### Calculated band gap, ionisation energy and electron affinity of films with (11-20) faces that contain nitrogen

For 8 films with (11-20) faces that contain nitrogen, the band gap, ionisation energy and electron affinity were calculated with HSEsol, using VASP. The values are collected below. Before these calculations, the structures had been relaxed with PBE.

```
crystal,crystal structure,film,band gap (eV),ionisation energy (eV),electron affinity (eV)
InN(11-20),wurtzite,9.0 Å,1.1,6.0,4.933
Al2InP2N(11-20),P3m1,5.6 Å,1.4,5.7,4.321
B2PN(11-20),R3m,8.7 Å,1.1,5.3,4.212
AlGaPN(11-20),R3m,7.1 Å,1.8,5.9,4.179
ScInN2(11-20),R-3m,6.6 Å,1.3,5.0,3.768
Al2PN(11-20),P3m1,3.5 Å,3.5,6.4,2.859
Sc2AlInN4(11-20),P3m1,6.9 Å,2.6,5.2,2.638
BN(11-20),wurtzite,7.7 Å,5.4,7.6,2.204
```

The electron affinity ranges from 2.204 eV for BN(11-20) up to 4.933 eV for InN(11-20). On the whole, the band gap falls as the electron affinity rises: where the electron affinity is larger, the band gap tends to be smaller. Al2InP2N(11-20) and B2PN(11-20) go the other way. Although the electron affinity of Al2InP2N(11-20) is larger (4.321 eV versus 4.212 eV), its band gap of 1.4 eV is larger than the 1.1 eV found for B2PN(11-20).